Crystals that contain oxygen: calculated volume per atom and density

For 17 crystals that contain oxygen we collect here the volume per atom and density, obtained from calculations with PET-OMAD-S+D3(BJ) in UPET. The mean atomic mass column needs no calculation, since it is fixed by the formula of each crystal.

```
crystal,structure,volume per atom (Å³),mean atomic mass (u),density (g/cm³)
Sc2Au2Se3O3,C2,16.7,77,7.63
Ba2LuTaO6,Fm-3m,14.2,73,8.47
Sr2TaBiO6,Pmm2,16.0,66,6.86
Y8Te3SO8,P4/mmm,17.3,63,6.02
Sr4SO3,Pm-3m,19.1,54,4.67
CaTi2PbO6,P4mm,11.6,44,6.27
Mg2Sn3O8,C2/m,12.2,41,5.56
Li2InRhO4,P-3m1,12.2,37,5.01
Al2GaInO6,R3,9.6,33,5.81
Mg3CdO4,Amm2,13.2,31,3.92
NiO2,CdI2 type,9.8,30,5.14
Ti3GeO8,Immm,10.0,29,4.78
Si3SnO8,C2/m,8.7,28,5.25
GaHO2,Pnma,8.0,26,5.32
MgTiO3,R-3,10.0,24,4.00
Si3GeO8,C2/m,8.1,24,4.85
SiO2,Pccn,13.6,20,2.44
```

On the whole, the density is higher in crystals whose mean atomic mass is higher, although not in every case. Compare Sr4SO3 with GaHO2. Although Sr4SO3 has the higher mean atomic mass (54 u versus 26 u), its density of 4.67 g/cm³ is lower than that of GaHO2, which is 5.32 g/cm³. Although the atoms of Sr4SO3 are heavier, it is the less dense of the two. The reason is that they take up more room: 19.1 Å³ per atom, against 8.0 Å³ for GaHO2.